Calculated ionisation energy, minimum direct gap and electron affinity for films that contain tin

14 films that contain tin with their ionisation energy, minimum direct gap and electron affinity, calculated with LDA in GPAW 26.7.0. Prior structure relaxation: PBEsol.

| crystal | crystal structure | film | ionisation energy (eV) | minimum direct gap (eV) | electron affinity (eV) |
|---|---|---|---|---|---|
| HfSnS4(110) | – | 8 Å, S at the surface | 6.37 | 0.819 | 5.55 |
| Ge3Sn(11-20) | P3m1 | 8.3 Å, H-capped | 4.63 | 1.169 | 3.50 |
| Be5Sn5As4P6(110) | – | 10 Å, As at the surface | 4.99 | 0.402 | 4.79 |
| Ge2SnTe2Se(010) | Cm | 4.2 Å | 4.61 | 0.700 | 4.04 |
| Si6SnC(11-20) | R3m | 3.7 Å | 4.81 | 0.555 | 4.63 |
| Mg2Sn(110) | antifluorite | 9.5 Å | 3.92 | 0.296 | 3.64 |
| SnPbTe2(110) | – | 10 Å, Sn at the surface | 4.33 | 0.233 | 4.09 |
| Hf3Sn3S10O2(110) | – | 8 Å, O at the surface | 6.10 | 0.694 | 5.41 |
| TiSnS4(110) | Imma | 10.0 Å | 6.38 | 0.784 | 5.60 |
| Be5Sn5Sb4P6(110) | – | 10 Å, Sb at the surface | 4.80 | 0.576 | 4.35 |
| SnF2(001) | P4_12_12 | 6.1 Å | 5.91 | 3.065 | 3.07 |
| SnS(110) | Pnma | 5.6 Å | 5.39 | 1.051 | 4.56 |
| GeSnTe2(010) | Cm | 8.6 Å | 4.62 | 0.643 | 4.07 |
| SnO2(110) | rutile | 6.7 Å | 7.93 | 1.084 | 6.86 |

Crystals with a larger electron affinity mostly have a higher ionisation energy. For SnPbTe2(110) the electron affinity is larger than for SnF2(001) (4.09 eV, 3.07 eV), but the ionisation energy is lower (4.33 eV, 5.91 eV). 4 crystals contain sulfur. Their mean electron affinity is 5.28 eV, that of the others 4.30 eV. SnO2(110) tops the table in electron affinity with 6.86 eV, and SnF2(001) comes last with 3.07 eV.